Below are 11 point defects in crystals that contain zinc. Their maximum atomic spin moment, change in volume per atom, gap between filled and empty levels and distance to the site's neighbours were computed at the HSE06 level with the unnamed plane-wave code.

```
crystal     crystal structure                      defect  max. spin moment of an atom (μB)  change in volume (%)  gap between filled and empty levels (eV)  mean distance to neighbours (Å)
InGaZnO4                  R3m  Fe-doped, cell of 49 atoms                             4.083                 0.262                                      2.77                             1.96
ZnS               zinc blende                    12.5% Rh                             1.875                 0.896                                      1.43                             2.39
ZnTe              zinc blende  Zr-doped, cell of 32 atoms                             1.229                 1.899                                      0.78                             2.85
ZnAg2SnS4               I-42m   V-doped, cell of 32 atoms                             1.079                −1.881                                      1.41                             2.23
Cu2ZnSnS4                 I-4  Ta-doped, cell of 32 atoms                             0.569                −0.619                                      0.59                             2.36
Mg2ZnSe2S              Cmc2_1  Cu-doped, cell of 48 atoms                             0.520                −0.173                                      1.11                             2.39
ZnAg2I4                Pmn2_1  Ga-doped, cell of 28 atoms                             0.288                 1.118                                      0.79                             2.82
Zn3Al2Se6                  R3                    16.7% In                             0.238                 4.250                                      0.19                             2.77
Zn2AlCuTe4              I-42m  Sn-doped, cell of 40 atoms                             0.137                 1.724                                      0.42                             2.90
ZnCu2SiSe4             Pmn2_1  Sb-doped, cell of 32 atoms                             0.137                 2.920                                      0.38                             2.64
ZnAg2SiTe4                I-4  Bi-doped, cell of 40 atoms                             0.122                 2.360                                      0.57                             2.93
```

- The gap between filled and empty levels and the change in volume per atom are roughly opposed here. A larger gap between filled and empty levels generally comes with a smaller change in volume per atom.
- An example against the trend is ZnS with 12.5% Rh compared with Ta-doped Cu2ZnSnS4. With 1.43 eV against 0.59 eV, ZnS with 12.5% Rh has the larger gap between filled and empty levels. Its change in volume per atom, however, is larger: 0.896 % against −0.619 %.
- We find the same kind of exception for Fe-doped InGaZnO4 and V-doped ZnAg2SnS4. Here Fe-doped InGaZnO4 has the larger gap between filled and empty levels, 2.77 eV compared with 1.41 eV. Its change in volume per atom should then follow the tendency. Instead, the change in volume per atom of Fe-doped InGaZnO4 is larger, at 0.262 % compared with −1.881 % for V-doped ZnAg2SnS4.
- Consider only the 4 crystals that contain sulfur. Their mean change in volume per atom comes to −0.444 %. The remaining crystals give a mean of 2.076 %.
- For Zn3Al2Se6 with 16.7% In the change in volume per atom is 4.250 %, the largest value in the table. For V-doped ZnAg2SnS4 it is −1.881 %, the smallest value.